Band gap and volume per atom of crystals that contain cadmium

Table 1 gives calculated values of band gap and volume per atom for 13 crystals that contain cadmium. The calculations used r2SCAN and were run in VASP.

| crystal | structure | band gap (eV) | volume per atom (Å³) |
|---|---|---|---|
| CdSiN2 | R3m | 0.00 | 12.21 |
| MgCdCu2O4 | P4mm | 0.00 | 13.32 |
| Ca5CdO6 | P2/m | 3.61 | 13.75 |
| CdPbO3 | R-3c | 0.00 | 14.59 |
| MgCd | Amm2 | 0.00 | 20.90 |
| AlGaCdS4 | I-4 | 2.99 | 22.72 |
| Cd2SiGeAs2P2 | P1 | 1.15 | 23.18 |
| CdSnAsP | I2_12_12_1 | 0.35 | 26.90 |
| ZnCd2Br4F2 | I4/mmm | 2.56 | 29.86 |
| Mg2CdTe2Se | P3m1 | 1.68 | 31.61 |
| CdSnPbTe3 | P3m1 | 0.00 | 31.73 |
| CdGeBi2 | I-42d | 0.00 | 34.84 |
| Sc2CdTe4 | I-4 | 1.74 | 37.47 |

At 37.47 Å³, the volume per atom of Sc2CdTe4 is the largest in the set. At 12.21 Å³, that of CdSiN2 is the smallest. No systematic trend links the volume per atom to the band gap in this set. The 3 crystals that contain oxygen have a mean volume per atom of 13.89 Å³. The remaining crystals average 27.14 Å³. A similar volume per atom does not imply a similar band gap. Mg2CdTe2Se and CdSnPbTe3 have volumes per atom of 31.61 Å³ and 31.73 Å³ but band gaps of 1.68 eV and 0.00 eV.